For each of 8 crystals of space group I4/mmm, the table gives bulk modulus, formation energy and minimum optical phonon frequency. These are PET-OMat-S results obtained with UPET 0.3.1.

<table>
<tr><th>crystal</th><th>bulk modulus (GPa)</th><th>formation energy (eV/atom)</th><th>min. optical phonon at Γ (cm⁻¹)</th></tr>
<tr><td>ZrMo2CN2</td><td>262</td><td>−0.47</td><td>56.8</td></tr>
<tr><td>Ti2VN3</td><td>260</td><td>−1.53</td><td>156.3</td></tr>
<tr><td>Zr2Hf2NbN5</td><td>258</td><td>−1.65</td><td>74.4</td></tr>
<tr><td>ZrV2C3</td><td>240</td><td>−0.47</td><td>199.5</td></tr>
<tr><td>GaRu3</td><td>235</td><td>0.02</td><td>113.0</td></tr>
<tr><td>FeCo2Ni2</td><td>177</td><td>0.01</td><td>104.5</td></tr>
<tr><td>InCuPd2</td><td>135</td><td>−0.41</td><td>112.7</td></tr>
<tr><td>Ag3AuCl4</td><td>37</td><td>−0.41</td><td>26.3</td></tr>
</table>

Bulk modulus and formation energy tend to move in opposite directions: where bulk modulus is higher, formation energy is mostly lower. One exception: GaRu3, with bulk modulus 235 GPa, has a formation energy of 0.02 eV/atom, while Ag3AuCl4, with bulk modulus 37 GPa, has −0.41 eV/atom. So GaRu3 has the higher bulk modulus but its formation energy is higher. A further exception is ZrMo2CN2. Its bulk modulus of 262 GPa is higher than that of Zr2Hf2NbN5 (258 GPa), but its formation energy of −0.47 eV/atom is higher than the −1.65 eV/atom of Zr2Hf2NbN5. The highest bulk modulus belongs to ZrMo2CN2, at 262 GPa. The lowest belongs to Ag3AuCl4, at 37 GPa.